Volume per atom, density and maximum atomic spin moment of crystals of the CsCl type

We calculate the volume per atom, density and maximum atomic spin moment of 8 crystals of the CsCl type with rev-vdW-DF2, running VASP, and collect the results in this table. We derive the mean atomic mass from the chemical formula, not from the calculations.

```
crystal  volume per atom (Å³)  density (g/cm³)  mean atomic mass (u)  max. spin moment of an atom (μB)
BeCo                    8.584             6.57                    34                             0.355
FeCo                   11.190             8.52                    57                             2.723
FeNi                   11.275             8.43                    57                             2.686
VCo                    11.878             7.68                    55                             1.178
CoGe                   12.455             8.77                    66                             0.765
FePd                   13.798             9.76                    81                             3.029
FePt                   13.975            14.91                   125                             2.959
HfCo                   15.243            12.93                   119                             0.437
```

As a rule, though not without exceptions, the volume per atom is larger where the mean atomic mass is higher. The tendency does not hold for FeCo and VCo. Although FeCo has a higher mean atomic mass (57 u, against 55 u for VCo), its volume per atom of 11.190 Å³ is smaller than the 11.878 Å³ of VCo.